**Crystals that contain oxygen: minimum direct gap and volume per atom from calculation**

Using PW91 as implemented in Quantum ESPRESSO, we computed the minimum direct gap and volume per atom of 9 crystals that contain oxygen, and the table shows them side by side. Unlike the other columns, the mean atomic mass comes straight from the formula rather than from the calculations.

```
crystal,structure,minimum direct gap (eV),mean atomic mass (u),volume per atom (Å³)
TiO2,P4_2/nmc,2.558,26.62,10.2
TiO2,P4_2/mnm,1.850,26.62,10.6
HfO2,P4_2/nmc,4.809,70.16,11.3
ZrO2,P4_2/nmc,4.134,41.07,11.5
HfO2,P2_1/c,4.163,70.16,11.7
HfO2,rutile,3.945,70.16,12.7
HfO2,P4_2/mnm,3.974,70.16,12.8
ZnO,P4_2/mnm,0.791,40.69,12.8
La2O3,P-3m1,3.991,65.16,16.6
```

Across the table, minimum direct gaps run from 0.791 eV for ZnO to 4.809 eV for HfO2 (P4_2/nmc). A higher mean atomic mass generally goes with a larger minimum direct gap here, although individual crystals may not follow it. HfO2 (rutile) and ZrO2 do not fit the pattern. The mean atomic mass of HfO2 (rutile), 70.16 u, is higher than that of ZrO2, 41.07 u, but its minimum direct gap is smaller: 3.945 eV versus 4.134 eV. Replacing one element, step by step, by the one below it in the same group raises the minimum direct gap throughout: TiO2 (P4_2/nmc) 2.558 eV, ZrO2 4.134 eV, HfO2 (P4_2/nmc) 4.809 eV.